Effective electron mass and band gap for a set of crystals of four elements

The following table covers 12 crystals of four elements. The effective electron mass and band gap given there were calculated in GPAW with LDA. Unlike the other columns, the mean atomic mass is taken from the formula rather than from the calculations. Calculations of this kind do not show whether all of these crystals can actually be made, and some of them exist only on paper.

```
crystal             mean atomic mass (u)  electron mass (mₑ)  band gap (eV)
Al3GaB2N6 (P3m1)                    21.4                0.51           3.64
Zn2SiGeN4 (P2_1)                    35.9                0.29           2.92
Sc2TaNbO8 (P-1)                     41.0                2.09           3.83
BaSrZr2O6 (P4/mmm)                  50.3                0.47           3.24
Sr3MgPtO6 (R-3c)                    52.6                2.77           2.74
Zn6Te2SeS3 (P3m1)                   68.6                0.12           0.31
Al3In3As5P (P3m1)                   69.2                0.05           0.48
LiGa2AgSe4 (I-4)                    71.3                0.13           1.20
Os2P2NF (Pc)                        79.2                0.96           0.31
Al2InSb2As (Imm2)                   81.2                0.07           0.60
RbKPb2O3 (R-3m)                     83.9                0.28           1.35
ZrHf3Pb4S12 (Pm)                    92.0                0.67           0.92
```

The band gap and the mean atomic mass tend to move in opposite directions: crystals with a larger band gap mostly show a lower mean atomic mass. An exception can be seen in RbKPb2O3, whose band gap (1.35 eV) is larger than that of Zn6Te2SeS3 (0.31 eV), while its mean atomic mass (83.9 u) is higher than that of Zn6Te2SeS3 (68.6 u).